## Crystals that contain tellurium compared by density, effective electron mass and effective hole mass

Below are density, effective electron mass and effective hole mass of 18 crystals that contain tellurium. None of the values is measured. They were computed in VASP 6.6.1 with AM05. Mean atomic mass comes from the chemical formula, not from the calculations.

| crystal | structure | mean atomic mass (u) | density (g/cm³) | electron mass (mₑ) | hole mass (mₑ) |
|---|---|---|---|---|---|
| ZnTe | P6_422 | 96 | 6.33 | 0.05 | 0.10 |
| CdTe | zinc blende | 120 | 5.75 | 0.06 | 0.14 |
| GaInHgTe4 | I-4 | 128 | 6.36 | 0.07 | 0.15 |
| MgZnHgTe3 | Imm2 | 112 | 5.77 | 0.07 | 0.18 |
| ZnTe | zinc blende | 96 | 5.68 | 0.09 | 0.19 |
| Zn3Te2Se | P3m1 | 88 | 5.57 | 0.09 | 0.19 |
| ZnCd2Te3 | Cmc2_1 | 112 | 5.76 | 0.07 | 0.19 |
| GaCuTeS | Cc | 73 | 5.45 | 0.09 | 0.23 |
| ZnTe | wurtzite | 96 | 5.67 | 0.09 | 0.23 |
| Zn3CdTe2S2 | Cmm2 | 78 | 5.22 | 0.11 | 0.23 |
| Zn3Te2S | C222 | 81 | 5.34 | 0.11 | 0.24 |
| Zn4TeSe2S | Pm | 72 | 5.20 | 0.12 | 0.26 |
| BeTe | zinc blende | 68 | 5.10 | 0.35 | 0.28 |
| Zn4Te2SeS | C2 | 78 | 5.33 | 0.11 | 0.28 |
| MgTe | zinc blende | 76 | 3.73 | 0.17 | 0.42 |
| Mg6TeSeS4 | P3m1 | 40 | 2.67 | 0.24 | 0.46 |
| Mg4TeSe2S | Pm | 52 | 3.18 | 0.22 | 0.53 |
| K2VAgTe4 | Fddd | 93 | 4.51 | 1.41 | 0.81 |

- The largest effective hole mass belongs to K2VAgTe4, at 0.81 mₑ. The smallest belongs to ZnTe (P6_422), at 0.10 mₑ.
- The trend is positive. A larger effective hole mass usually comes with a larger effective electron mass.
- Mg4TeSe2S and BeTe form an exception. Mg4TeSe2S has a larger effective hole mass (0.53 mₑ against 0.28 mₑ). Its effective electron mass is smaller all the same (0.22 mₑ against 0.35 mₑ).
- Mean effective hole mass: 0.21 mₑ for the 10 crystals that contain zinc, 0.38 mₑ for all others.